The table lists the mean nearest-neighbour distance, surface energy and band gap of 9 films with (11-20) faces that contain aluminium. All values were calculated with r2SCAN+D3(BJ)-ATM in the unnamed code.

| crystal | crystal structure | film | mean nearest-neighbour distance (Å) | surface energy (J/m²) | band gap (eV) |
|---|---|---|---|---|---|
| LaAlO3(11-20) | R-3c | 10.7 Å | 1.97 | 1.706 | 4.26 |
| AlGaInP3(11-20) | P3m1 | 4.0 Å | 2.32 | 0.769 | 2.31 |
| ZnAlPS(11-20) | R3m | 17.2 Å | 2.30 | 0.914 | 2.23 |
| Sc3AlN4(11-20) | R-3m | 6.2 Å | 2.00 | 2.868 | 1.49 |
| AlGaCu2O4(11-20) | P-3m1 | 7.4 Å | 1.84 | 1.503 | 1.25 |
| Al3InBAs5(11-20) | R3m | 7.9 Å | 2.34 | 0.676 | 1.23 |
| AlInSbAs(11-20) | P3m1 | 6.6 Å | 2.53 | 0.663 | 1.05 |
| HfAl(11-20) | WC type | 10.7 Å | 2.85 | 1.630 | 0.00 |
| ThLuAl6(11-20) | P-6m2 | 15.7 Å | 2.79 | 1.560 | 0.00 |

Compare AlGaCu2O4(11-20) and Al3InBAs5(11-20). Their band gap is close, at 1.25 eV and 1.23 eV. Their mean nearest-neighbour distance is far apart, at 1.84 Å and 2.34 Å. Crystals with a larger band gap mostly have a smaller mean nearest-neighbour distance. Check AlGaInP3(11-20) and AlGaCu2O4(11-20) for yourself. AlGaInP3(11-20) has the larger band gap (2.31 eV, against 1.25 eV for AlGaCu2O4(11-20)), yet its mean nearest-neighbour distance (2.32 Å) is larger than that of AlGaCu2O4(11-20) (1.84 Å).